### Band gap and effective electron mass of crystals of space group Fm-3m

The band gap and effective electron mass of 6 crystals of space group Fm-3m were calculated with revTPSS, using VASP, and are collected in the table. Before these calculations, all structures were relaxed with r2SCAN. The mean atomic mass is not a result of the calculations but follows directly from the chemical formula.

\begin{tabular}{lrrr}
\hline
crystal & band gap (eV) & electron mass (mₑ) & mean atomic mass (u) \\
\hline
La2ScAlSe6 & 0.834 & 0.4 & 82.36 \\
Cs2SnPbBr6 & 1.140 & 0.2 & 107.12 \\
NaLaTi2O6 & 1.901 & 0.6 & 35.36 \\
Sr2HfPbO6 & 2.757 & 0.3 & 65.69 \\
Sr2HfSnO6 & 4.160 & 0.3 & 56.84 \\
Sr2HfGeO6 & 4.741 & 0.4 & 52.24 \\
\hline
\end{tabular}

A larger effective electron mass generally goes with a lower mean atomic mass in this set. La2ScAlSe6 and Sr2HfSnO6 depart from this tendency. La2ScAlSe6 has the larger effective electron mass (0.4 mₑ against 0.3 mₑ), yet its mean atomic mass (82.36 u) is higher than that of Sr2HfSnO6 (56.84 u).